I calculated the longitudinal speed of sound and isotopically pure lattice thermal conductivity at 300 K for 13 crystals of space group I-4m2 with PBEsol, using VASP 6.6.1, and put the results in the table below.

| crystal | longitudinal speed of sound (km/s) | lattice thermal conductivity at 300 K, single isotopes (W/(m K)) |
|---|---|---|
| Ga2InBi2As | 3.22 | 2.49 |
| Mg2Zn2CdTe5 | 3.59 | 5.61 |
| MgZn2Te2Se | 3.88 | 7.18 |
| In2CuAsTe2 | 3.73 | 9.15 |
| AlGa2In2Sb5 | 3.90 | 10.92 |
| MgZn2Se2S | 4.68 | 11.59 |
| In3SbP2 | 4.20 | 12.30 |
| Al2InP2N | 6.38 | 13.94 |
| Zn2CdS3 | 4.91 | 14.03 |
| TiSiO4 | 9.45 | 23.70 |
| Al2GaP2N | 7.42 | 26.27 |
| Ga3P2N | 6.31 | 29.33 |
| Si2Sn | 5.68 | 35.40 |

There is a general tendency for the isotopically pure lattice thermal conductivity at 300 K to be higher where the longitudinal speed of sound is higher, with some exceptions. One exception is TiSiO4 compared with Si2Sn: the longitudinal speed of sound of TiSiO4 is higher (9.45 km/s against 5.68 km/s), but its isotopically pure lattice thermal conductivity at 300 K is lower, at 23.70 W/(m K) against 35.40 W/(m K). Bear in mind that some of these crystals exist only on paper, and calculations like these don't show which ones can be made.